# Defect formation energy, outward shift of the neighbours and maximum shift of a host atom in a set of point defects in crystals that contain indium

What follows is a table of defect formation energy, outward shift of the neighbours and maximum shift of a host atom for 6 point defects in crystals that contain indium, computed with PBEsol in VASP 6.6.1.

```
crystal     crystal structure                                                                      defect  defect formation energy (eV)  mean outward shift of neighbours (Å)  max. shift of a host atom (Å)
Ga2In3N5                  R3m                                  In vacancy (site 3 of 3), cell of 29 atoms                         6.156                                   0.1                           0.19
InAlSb2                 P-4m2  Sb-on-Al antisite, +1% biaxial strain in the (001) plane, cell of 32 atoms                         1.522                                   0.3                           0.25
AlGaIn2As4                R3m                                         Ga-on-Al antisite, cell of 32 atoms                         0.265                                   0.0                           0.01
Sr11Al4In3              Fm-3m                           In-on-Sr antisite (6-fold site), cell of 36 atoms                         0.661                                  -0.1                           0.49
GaIn5P6                 P-4m2                           Ga-on-In antisite (site 3 of 3), cell of 24 atoms                        -0.293                                  -0.1                           0.14
Sc5In2N7                 C2/m                                                In vacancy, cell of 27 atoms                         4.791                                   0.1                           0.12
```

Of all entries, the In-on-Sr antisite in Sr11Al4In3 shows the largest maximum shift of a host atom, 0.49 Å, and the Ga-on-Al antisite in AlGaIn2As4 the smallest, 0.01 Å. There's no obvious connection between defect formation energy and maximum shift of a host atom in these numbers. Averaged over the 3 crystals that contain gallium, the maximum shift of a host atom is 0.11 Å, compared with 0.29 Å for the rest.

Each defect is neutral, and the energies assume atoms are exchanged with the pure elements.